The table below lists mean nearest-neighbour distance and elastic constant C44 for 7 crystals that contain tellurium, all calculated with PBE+D3(BJ) in VASP.

```
crystal          mean nearest-neighbour distance (Å)  C44 (GPa)
ZrSnTe (P4/nmm)                               2.9796      59.36
YTeCl (P6_3mc)                                2.8531      17.66
NiTe2 (Pa-3)                                  2.6050      34.77
As2Te2Se (R3m)                                2.7818      47.21
ReWTeSe3 (P3m1)                               2.5598      22.40
ZrSnTe4 (P-3m1)                               2.9226       7.98
WTeS (R3m)                                    2.5226      22.41
```

For ZrSnTe4 the elastic constant C44 is 7.98 GPa, the lowest in the set, whereas ZrSnTe reaches 59.36 GPa, the highest. No clear trend links mean nearest-neighbour distance to elastic constant C44 in this set.